For 8 crystals that contain rubidium, band gaps were calculated with PBEsol in Quantum ESPRESSO 7.5, and the table gives the results. The mean atomic mass is not a calculated result but follows from the formula.

```
crystal            structure  mean atomic mass (u)  band gap (eV)
RbO2                  I4/mmm                  39.2          0.000
RbK2SbCl6              Fm-3m                  49.8          3.221
RbKInCuCl6             F-43m                  51.6          0.000
RbTaO3      cubic perovskite                  62.9          2.049
Rb2Se3                Cmc2_1                  81.6          0.635
Rb2CdPbBr6            P4/mmm                  97.0          0.508
RbAuO                 I4/mmm                  99.5          1.386
Rb2CdPbI6             P4/mmm                 125.2          0.200
```

Band gap and mean atomic mass show no clear relation in this table.